Comparison of crystals with the hcp structure by density and lattice parameter c

This entry collects 8 crystals with the hcp structure. For each one, the density and lattice parameter c were calculated with MEAM, and the runs were done in LAMMPS.

```
crystal	density (g/cm³)	c (Å)
Rh	12.44	4.409
Pb	11.34	5.732
Ag	10.60	4.715
Cu	8.94	4.188
Ni	8.91	4.092
Co	8.86	4.076
Zr	6.54	5.125
Ti	4.51	4.687
```

Knowing the lattice parameter c of a crystal here tells you little about its density, because the two do not track each other in any clear way. The highest density in the table belongs to Rh, at 12.44 g/cm³. At the other end, Ti has the lowest density, at 4.51 g/cm³.